# Density and volume per atom in a set of crystals that contain magnesium

The following table gives the density and volume per atom for 8 crystals that contain magnesium. The values are results of PBE calculations run in the unnamed code. No calculation is involved in the mean atomic mass, which is fixed by the chemical formula.

\begin{tabular}{lrrrr}
\hline
crystal & structure & density (g/cm³) & mean atomic mass (u) & volume per atom (Å³) \\
\hline
MgB2 & P-4m2 & 1.963 & 15.3 & 12.9 \\
Mg3Se & Cu3Au type & 2.841 & 38.0 & 22.2 \\
Mg5Se2 & C2/c & 2.969 & 39.9 & 22.3 \\
Mg3Sn2N2 & P6/mmm & 4.552 & 48.3 & 17.6 \\
Mg3Te2 & P4/mmm & 2.464 & 65.6 & 44.2 \\
Mg2PtB6 & R-3m & 4.161 & 34.3 & 13.7 \\
Mg2Al & P6\_3/mmc & 2.038 & 25.2 & 20.5 \\
Mg2BeS3 & P6mm & 2.437 & 25.6 & 17.5 \\
\hline
\end{tabular}

The density ranges from 1.963 g/cm³ for MgB2 to 4.552 g/cm³ for Mg3Sn2N2. The mean atomic mass and the density show a broad tendency to go together. Crystals with a higher mean atomic mass mostly also have a higher density.

Against this tendency, Mg3Te2 has a higher mean atomic mass than Mg2PtB6 (65.6 u and 34.3 u) but a lower density (2.464 g/cm³ and 4.161 g/cm³). Mg3Te2 has the heavier atoms, yet it is less dense than Mg2PtB6. Its atoms take up more room (44.2 Å³ against 13.7 Å³ per atom), and that accounts for the difference in density.